Here are longitudinal speed of sound, density and bulk modulus for 9 crystals of space group P4/mmm that contain molybdenum. All values come from PET-OMat-S calculations run in UPET.

| crystal | longitudinal speed of sound (km/s) | density (g/cm³) | bulk modulus (GPa) |
|---|---|---|---|
| PtWMo2 | 5.0 | 15.1 | 257 |
| FeCoPtMo | 5.0 | 12.5 | 196 |
| NbMo2 | 5.9 | 9.5 | 225 |
| Al5RhWMo | 5.8 | 7.1 | 155 |
| Ti3Ni2Mo | 5.6 | 6.9 | 155 |
| Re3MoO12 | 7.6 | 6.4 | 225 |
| K2HfMoO6 | 7.1 | 5.6 | 146 |
| K2ZrMoO6 | 7.7 | 4.4 | 140 |
| K2TiMoO6 | 8.2 | 4.3 | 149 |

Bulk modulus and density tend to go up together here: where the bulk modulus is higher, the density is mostly higher as well. Compare Re3MoO12 with Al5RhWMo: bulk modulus is 225 GPa and 155 GPa, density is 6.4 g/cm³ and 7.1 g/cm³. So Re3MoO12 has the higher bulk modulus but the lower density. Down the group the bulk modulus goes back and forth, as K2TiMoO6 149 GPa, K2ZrMoO6 140 GPa, K2HfMoO6 146 GPa shows.